### Computed shear modulus, maximum zone-centre phonon frequency without LO shift, elastic constant C11 and transverse speed of sound of selected crystals that contain aluminium

Calculated values of shear modulus, maximum zone-centre phonon frequency without LO shift, elastic constant C11 and transverse speed of sound are given below for 10 crystals that contain aluminium. All were obtained with LDA in VASP.

```
crystal        structure  shear modulus (GPa)  max. phonon at Γ, no LO shift (cm⁻¹)  C11 (GPa)  transverse speed of sound (km/s)
Sc2AlGaO6          P-6m2                   99                                   764      338.4                             4.692
AlGa4As3P2           R3m                   48                                   441      154.2                             3.219
AlNiWMo            F-43m                   67                                   318      291.3                             2.454
AlN            rock salt                  240                                   482      483.5                             7.556
Al2CoRu           P4/mmm                  121                                   394      337.2                             4.050
AlB3As2P2            R3m                   96                                   757      266.4                             4.938
TiAlCu      half-Heusler                   65                                   321      210.7                             3.616
Al2PN               P3m1                   58                                   655      194.5                             4.551
AlB2              P6/mmm                  147                                  1008      605.3                             6.728
AlCuO2              R-3m                   88                                   779      318.7                             4.081
```

For AlB2, a maximum zone-centre phonon frequency without LO shift of 1008 cm⁻¹ is obtained, the highest in the table. The lowest, 318 cm⁻¹, is obtained for AlNiWMo. The transverse speed of sound and the maximum zone-centre phonon frequency without LO shift tend to rise together, with a higher transverse speed of sound usually accompanied by a higher maximum zone-centre phonon frequency without LO shift. One departure from this is found for AlN compared with AlCuO2. The transverse speed of sound is higher for AlN (7.556 km/s against 4.081 km/s), but the maximum zone-centre phonon frequency without LO shift is lower (482 cm⁻¹ against 779 cm⁻¹). Although the transverse speed of sound is almost equal for Al2CoRu and AlCuO2 (4.050 km/s against 4.081 km/s), the maximum zone-centre phonon frequency without LO shift differs clearly, at 394 cm⁻¹ and 779 cm⁻¹.